Mean nearest-neighbour distance and density of crystals that contain selenium

Table below has 14 crystals that contain selenium. Columns: mean nearest-neighbour distance and density. All values calculated with MACE-MPA-0 in MACE. Whether each of these crystals can be made is open. These calculations don't answer it, and some crystals exist only on paper.

```
crystal      structure  mean nearest-neighbour distance (Å)  density (g/cm³)
Pb4TeSeO2         P2/m                                 2.68             9.01
SnPb4Se5          R-3m                                 3.08             7.51
ZnPbSe2         P4/mmm                                 2.92             7.14
SnPbTeSe        P4/mmm                                 3.15             6.94
Bi2Sb2Te5Se         Cm                                 3.03             6.63
Zr4CuAuSe8       F-43m                                 2.55             6.08
LiDySe2           R-3m                                 2.86             5.81
Zn3CdSe4           R3m                                 2.51             5.14
Sc2GeTe2Se2      I-4m2                                 2.80             5.11
ZnGa2Se4           I-4                                 2.46             4.87
MgInAgSe3           Cm                                 2.60             4.71
Sn3Se2O4            C2                                 2.09             4.29
Mg4Te2SeS        P-42m                                 2.61             3.25
MgH2SeO5          C2/c                                 1.49             3.03
```

Trend: larger mean nearest-neighbour distance, higher density. It holds for most rows, not all. Bi2Sb2Te5Se and Pb4TeSeO2 go against this. Mean nearest-neighbour distance: 3.03 Å for Bi2Sb2Te5Se, 2.68 Å for Pb4TeSeO2. Density: 6.63 g/cm³ for Bi2Sb2Te5Se, 9.01 g/cm³ for Pb4TeSeO2. So Bi2Sb2Te5Se has the larger mean nearest-neighbour distance but the lower density. Pb4TeSeO2 has the highest density in the table, 9.01 g/cm³. MgH2SeO5 has the lowest, 3.03 g/cm³. 4 crystals contain lead. Their mean density is 7.65 g/cm³. The others average 4.89 g/cm³.